Films with (11-20) faces: calculated ionisation energy and minimum direct gap

The values in the table below are the ionisation energy and minimum direct gap of 11 films with (11-20) faces, calculated with PBE0 using the unnamed code. I should add that the structures used here had already been relaxed with PBEsol.

```
crystal            crystal structure    film  ionisation energy (eV)  minimum direct gap (eV)
LaAlO3(11-20)                   R-3c   5.4 Å                    7.19                     5.96
Pb5Te2Se2S(11-20)                R3m   4.4 Å                    5.41                     2.62
AlGa4Sb5(11-20)                  R3m   8.7 Å                    5.24                     2.22
AlIn4Sb2P3(11-20)                R3m   8.6 Å                    5.68                     2.33
MgGaInO4(11-20)                  R3m   5.0 Å                    7.11                     3.86
Sc2AlInN4(11-20)                R-3m   7.9 Å                    4.70                     2.32
ZnS(11-20)                    P6_3mc   9.5 Å                    7.21                     4.52
Zn5Te3S2(11-20)                  R3m   8.2 Å                    6.30                     3.49
AlBiO3(11-20)                    R3c  10.7 Å                    6.91                     4.09
Al2TeC(11-20)                    R3m  10.8 Å                    5.31                     1.94
ScZnInO4(11-20)                  R3m   8.5 Å                    6.71                     4.19
```

LaAlO3(11-20) comes out with the largest minimum direct gap in the table (5.96 eV), and Al2TeC(11-20) with the smallest minimum direct gap (1.94 eV). The ionisation energy and the minimum direct gap broadly go together here, so that a higher ionisation energy usually comes with a larger minimum direct gap. Not every pair fits, though. MgGaInO4(11-20) has an ionisation energy of 7.11 eV and ScZnInO4(11-20) one of 6.71 eV, so MgGaInO4(11-20) is the one with the higher ionisation energy, and still its minimum direct gap of 3.86 eV is smaller than the 4.19 eV of ScZnInO4(11-20). Although the ionisation energy of LaAlO3(11-20) (7.19 eV) is close to that of MgGaInO4(11-20) (7.11 eV), the two crystals are quite far apart in minimum direct gap, with 5.96 eV against 3.86 eV. Averaged over the 4 crystals that contain oxygen, the minimum direct gap is 4.53 eV, compared with 2.78 eV for the rest.